# Density and volume per atom of crystals that contain hafnium

Here are 11 crystals that contain hafnium together with their density and volume per atom. These values are calculated, not measured: the method is PBE, and the program is the unnamed code. The mean atomic mass needs no calculation of the electronic structure. The formula is enough to give it. The volumes here come from PBE, which usually gives them slightly too large, so the densities are slightly too low.

| crystal | mean atomic mass (u) | density (g/cm³) | volume per atom (Å³) |
|---|---|---|---|
| HfAl3N4 (I4/mmm) | 39 | 6.8 | 9.6 |
| HfB3N (Pmc2_1) | 45 | 7.6 | 9.9 |
| HfNiP2 (P6/mmm) | 75 | 7.1 | 17.5 |
| Hf3B2Cl4 (Immm) | 78 | 3.5 | 37.3 |
| ZrHf2C3 (P-6m2) | 81 | 8.6 | 15.6 |
| Hf2Si3 (P4/mmm) | 88 | 7.2 | 20.4 |
| Hf5PbO2 (Cmmm) | 141 | 9.1 | 26.0 |
| Hf4C (R-3m) | 145 | 12.7 | 19.0 |
| Hf4C (P6/mmm) | 145 | 9.4 | 25.7 |
| Hf4Si (P4/nbm) | 148 | 11.4 | 21.6 |
| NaHf3NbBi3 (R-3m) | 160 | 11.1 | 23.9 |

Comparing the columns, crystals with a higher density mostly have a higher mean atomic mass as well. Compare HfB3N and Hf3B2Cl4. HfB3N has the higher density, 7.6 g/cm³ against 3.5 g/cm³. But its mean atomic mass, 45 u, is lower than the 78 u of Hf3B2Cl4. Density is mean atomic mass over volume per atom. The atoms of Hf3B2Cl4 are heavier, but they also take up more room (37.3 Å³ against 9.9 Å³ for HfB3N), and that makes Hf3B2Cl4 the less dense one.